Summary of substitution energy and density of states near the Fermi level for lithium-doped crystals

For 8 lithium-doped crystals we calculated the substitution energy and density of states near the Fermi level with PBE in VASP 6.6.1. The values are set out in the following table.

| crystal | crystal structure | defect | substitution energy (eV) | DOS within 0.4 eV of the Fermi level (states/eV per atom) |
|---|---|---|---|---|
| Cu8Ag3AuSn4 | Cm | Li-doped, cell of 32 atoms | -0.804 | 0.29 |
| In4CuAg | I422 | Li-doped, cell of 24 atoms | -0.495 | 0.38 |
| Mg7Ti | P-6m2 | Li-doped, cell of 24 atoms | 0.092 | 0.70 |
| GaNi | CsCl type | Li-doped, cell of 32 atoms | 0.137 | 0.46 |
| Mg2AgPd | P4/mmm | Li-doped, cell of 32 atoms | 0.181 | 0.36 |
| Fe3Co2Ni | P-3m1 | Li-doped, cell of 36 atoms | 0.353 | 0.96 |
| ZnAl4Cu | I422 | Li-doped, cell of 24 atoms | 0.367 | 0.28 |
| Al4RhIr | I4/mmm | Li-doped, cell of 24 atoms | 2.327 | 0.39 |

- For substitution energy, the extremes are Li-doped Al4RhIr at 2.327 eV and Li-doped Cu8Ag3AuSn4 at -0.804 eV, the former being the highest and the latter the lowest in the table.
- For this set of crystals, knowing the density of states near the Fermi level gives little guide to the substitution energy.
- The 3 crystals that contain silver have a mean substitution energy of -0.373 eV, against 0.655 eV for the remainder.

Defect energies are given for neutral defects, with atoms exchanged with the pure elements.